The following table summarizes the c/a ratio and band gap of 13 crystals that contain aluminium, as calculated with the unnamed code at the PBE level. As is common for PBE, the calculated band gaps tend to be smaller than the measured ones.

```
crystal  structure   c/a  band gap (eV)
TiAl3       I4/mmm  2.24           0.00
AlAs      wurtzite  1.64           1.70
Ti3Al     P6_3/mmc  0.81           0.00
Al2Cu       I4/mcm  0.80           0.00
AlN       wurtzite  1.60           4.04
Al2O3     corundum  2.73           5.86
TiAl        P4/mmm  1.44           0.00
AlCr2C    P6_3/mmc  4.47           0.00
CaAlSiH       P3m1  1.13           0.36
MgAl2C2      P-3m1  1.72           1.72
AlB2        P6/mmm  1.09           0.00
V2AlC     P6_3/mmc  4.52           0.00
AlP         P6_422  2.26           0.95
```

The largest c/a ratio in the table is found for V2AlC (4.52), and the smallest for Al2Cu (0.80). For the crystals in the table, the band gap gives no clear indication of the c/a ratio. For the 3 crystals that contain carbon, the c/a ratio averages 3.57, against 1.57 for all other entries.